Crystals of the CsCl type: lattice parameters a

Calculated data: lattice parameters a of 9 crystals of the CsCl type. Method: LDA. Program: VASP. The mean atomic mass is given for reference. It follows directly from the formula.

| crystal | mean atomic mass (u) | a (Å) |
|---|---|---|
| IrB | 101.52 | 2.6661 |
| ZnCu | 64.46 | 2.8749 |
| TiOs | 119.05 | 3.0444 |
| AlP | 28.98 | 3.0735 |
| MgW | 104.07 | 3.1763 |
| InPd | 110.62 | 3.2189 |
| LaTe | 133.25 | 3.8423 |
| CaSc | 42.52 | 3.8539 |
| NaI | 74.95 | 3.9143 |

The lattice parameter a of NaI is 3.9143 Å, the largest here. The lattice parameter a of IrB is 2.6661 Å, the smallest here. Mean atomic mass says little about lattice parameter a in this set. No clear pattern shows.